Calculated band gaps across crystals of space group I-4

We run VASP 6.6.1 with HSE06 on 9 crystals of space group I-4 and report their calculated band gaps in the table. The crystal structures stem from an earlier PBE relaxation. Unlike the other columns, the mean atomic mass depends only on the formula.

```
crystal,band gap (eV),mean atomic mass (u)
AlIn4Sb5,0.445,109.5
ZnIn2Se4,1.839,87.3
ZnAg2SiSe4,1.842,78.1
Hf5GeN8,2.864,76.9
In2CuAgS4,1.174,66.2
Li2ZnSnSe4,2.427,64.2
SiSnS4,3.346,45.8
ZrHfTiGeO8,4.875,43.2
HfSi5N8,4.688,30.8
```

A larger band gap tends to go with a lower mean atomic mass in this set. One exception involves ZnAg2SiSe4 and In2CuAgS4. The band gap of ZnAg2SiSe4 is larger (1.842 eV against 1.174 eV), but its mean atomic mass is higher (78.1 u against 66.2 u).